Calculated work function and density of states near the Fermi level for films that contain carbon

For 11 films that contain carbon, we calculated the work function and density of states near the Fermi level with PBEsol in CP2K 2026.2, and the results are gathered in the table below. We take the crystal structures as relaxed earlier with PBE.

```
crystal         crystal structure    film  work function (eV)  DOS within 0.2 eV of the Fermi level (states/eV per atom)
TaNbC2(11-20)                R-3m   9.5 Å                4.16                                                      0.376
NbWMoC3(010)                 Amm2   7.4 Å                4.25                                                      0.506
TiWC(11-20)                  P3m1   6.0 Å                3.74                                                      0.905
Ti3CN2(10-10)               P-3m1   7.9 Å                3.96                                                      0.411
TiNbInC(11-20)              P-6m2   6.3 Å                3.70                                                      0.614
Nb2AlC(10-10)            P6_3/mmc  13.5 Å                4.08                                                      0.538
WMoC2(10-10)                P-3m1  10.1 Å                4.78                                                      0.364
Nb2C(10-10)             CdI2 type  10.8 Å                3.23                                                      0.691
HfVWC3(11-20)                P3m1   7.8 Å                4.03                                                      0.434
Ti2CN(10-10)                 R-3m   5.2 Å                4.05                                                      0.653
TiTa2C3(001)                 Immm  18.8 Å                4.23                                                      0.318
```

There is a general tendency for the work function to be smaller in crystals whose density of states near the Fermi level is higher. Not every pair follows this. Although Nb2AlC(10-10) has a higher density of states near the Fermi level than Ti3CN2(10-10) (0.538 states/eV per atom against 0.411 states/eV per atom), its work function is larger (4.08 eV against 3.96 eV). Among these crystals, WMoC2(10-10) has the largest work function, at 4.78 eV, and Nb2C(10-10) the smallest work function, at 3.23 eV.